Below are 10 crystals of space group R3m. For each, the elastic constant C44 and Young's modulus are given. The values come from PET-OMAD-S calculations in UPET.

\begin{tabular}{lrr}
\hline
crystal & C44 (GPa) & Young's modulus (GPa) \\
\hline
ZrVCN & 178.1 & 387.61 \\
CsGeCl3 & 11.4 & 20.13 \\
Ge11Sn3 & 25.9 & 74.98 \\
Hf2Ti2CN3 & 190.0 & 403.66 \\
ZnGeSeC & 44.1 & 147.80 \\
Ga4InAs5 & 28.7 & 83.34 \\
CdSnP2 & 20.5 & 59.82 \\
Al2GaInP4 & 32.7 & 97.90 \\
VWCN & 162.5 & 379.12 \\
Al2Ga3Sb4As & 24.9 & 71.04 \\
\hline
\end{tabular}

Every crystal holds the same place in both orders, by elastic constant C44 and by Young's modulus. Hf2Ti2CN3 has the highest Young's modulus in the table, 403.66 GPa. CsGeCl3 has the lowest Young's modulus, 20.13 GPa.